**Computed values of densities of states near the Fermi level: crystals that contain strontium**

This table contains calculated densities of states near the Fermi level for 9 crystals that contain strontium. Method: LDA (VWN). Program: FLEUR MaX-R8.1. Lattice parameters and atomic positions come from an earlier relaxation with PBEsol. The mean atomic mass is not a calculated result. It follows from the chemical formula.

```
crystal            DOS within 0.2 eV of the Fermi level (states/eV per atom)  mean atomic mass (u)
SrSnBi2 (I4/mmm)                                                        0.60                156.07
Sr2FeWSe6 (Fm-3m)                                                       0.82                 88.88
SrPd2P2 (I4/mmm)                                                        0.37                 72.48
SrRh2P2 (I4/mmm)                                                        0.59                 71.08
SrRu2P2 (I4/mmm)                                                        0.33                 70.34
SrMn2As2 (P-3m1)                                                        0.78                 69.47
SrZn5 (P6/mmm)                                                          0.40                 69.09
Sr2N (R-3m)                                                             0.32                 63.08
SrSi2 (I4_1/amd)                                                        0.28                 47.93
```

SrSi2 has the lowest density of states near the Fermi level in the table, at 0.28 states/eV per atom. The highest density of states near the Fermi level, 0.82 states/eV per atom, is found for Sr2FeWSe6. Crystals with a higher density of states near the Fermi level tend to have a higher mean atomic mass. Against the trend, SrMn2As2, although its density of states near the Fermi level (0.78 states/eV per atom) is higher than that of SrPd2P2 (0.37 states/eV per atom), has a mean atomic mass of 69.47 u, which is lower than the 72.48 u of SrPd2P2. For SrSnBi2 and SrRh2P2, the density of states near the Fermi level is 0.60 states/eV per atom and 0.59 states/eV per atom respectively, nearly the same, whereas the mean atomic mass is 156.07 u and 71.08 u.